# Formation energy, volume per atom and density: results for crystals that contain carbon

For 18 crystals that contain carbon, we calculated formation energy, volume per atom and density with LDA in SIESTA. The results are in the table. The mean atomic mass is not a calculated result. It follows from the formula.

| crystal | structure | formation energy (eV/atom) | mean atomic mass (u) | volume per atom (Å³) | density (g/cm³) |
|---|---|---|---|---|---|
| Tl4GeC2 | R3m | 1.238 | 130.60 | 21.80 | 9.95 |
| NbBiC2 | R3m | 0.876 | 81.48 | 18.35 | 7.37 |
| GeSn4C3 | R3m | 0.822 | 72.94 | 18.50 | 6.55 |
| Ge2C | I4_1/amd | 0.630 | 52.42 | 15.04 | 5.79 |
| SiGe3C2 | P3m1 | 0.385 | 45.00 | 14.93 | 5.01 |
| NbMo3SiC3 | Immm | 0.245 | 55.61 | 11.56 | 7.99 |
| ZrSi7Ge3C5 | Pm | 0.075 | 35.36 | 13.31 | 4.41 |
| Si8GeC7 | P3m1 | -0.118 | 23.84 | 11.61 | 3.41 |
| Zr3C | P6_322 | -0.422 | 71.42 | 18.13 | 6.54 |
| TaNbC2 | P-6m2 | -0.463 | 74.47 | 12.70 | 9.74 |
| Ta3VC4 | Pmmm | -0.667 | 80.23 | 10.34 | 12.88 |
| TiRuCN | R3m | -0.737 | 43.74 | 9.69 | 7.50 |
| ZrTa2C3 | C2/m | -0.860 | 81.53 | 11.29 | 11.99 |
| ZrTaC2 | C2/m | -0.886 | 74.05 | 11.57 | 10.63 |
| TiTaC2 | P2/m | -0.921 | 63.21 | 10.26 | 10.23 |
| TiTaCN | R3m | -1.493 | 63.71 | 10.02 | 10.56 |
| Ti4MoC2N3 | R3m | -1.632 | 35.35 | 9.48 | 6.19 |
| CsAlC2O6 | R-3 | -2.244 | 27.99 | 12.43 | 3.74 |

A higher mean atomic mass tends to go with a higher density. NbBiC2 is an exception. Its mean atomic mass is higher than that of TiTaCN (81.48 u against 63.71 u), but its density is lower (7.37 g/cm³ against 10.56 g/cm³). Why is NbBiC2 less dense than TiTaCN when its atoms are heavier? Its atoms take up more room: 18.35 Å³ per atom against 10.02 Å³. Density is mean atomic mass over volume per atom. Compare NbBiC2 and ZrTa2C3. Their mean atomic mass is almost the same, 81.48 u and 81.53 u, but the density differs: 7.37 g/cm³ against 11.99 g/cm³. The highest density is found for Ta3VC4 (12.88 g/cm³), the lowest density for Si8GeC7 (3.41 g/cm³). Of the crystals, 6 contain tantalum. Their mean density is 11.01 g/cm³, against 6.20 g/cm³ for the others.